### Data set on point defects in crystals that contain selenium, with maximum gap near the Fermi level and distance to the site's neighbours

This entry records maximum gap near the Fermi level and distance to the site's neighbours of 8 point defects in crystals that contain selenium. The values were calculated with LDA, using VASP 6.6.1.

\begin{tabular}{lrrrr}
\hline
crystal & crystal structure & defect & max. gap near the Fermi level (eV) & mean distance to neighbours (Å) \\
\hline
MgPSe3 & – & 25\% Si, sheet & 2.0 & 2.25 \\
ZrHfSeS3 & – & 16.7\% P, sheet & 0.3 & 2.54 \\
ZnCdSeS & P3m1 & Cl-doped, −1.5\% biaxial strain in the (0001) plane, cell of 36 atoms & 0.4 & 2.60 \\
Sb2TeSe2 & – & 25\% Si, sheet & 0.3 & 2.66 \\
MgCdSeS & R3m & 14.3\% Br & 1.5 & 2.76 \\
Sn4Se3S5 & R3m & 10\% Br & 0.3 & 2.86 \\
GeSb2Te3Se & – & 25\% Sn, sheet & 0.4 & 3.05 \\
Sb2Se3 & – & 8.33\% I, sheet & 0.5 & 3.26 \\
\hline
\end{tabular}

The data gave no sign of a clear link between maximum gap near the Fermi level and distance to the site's neighbours.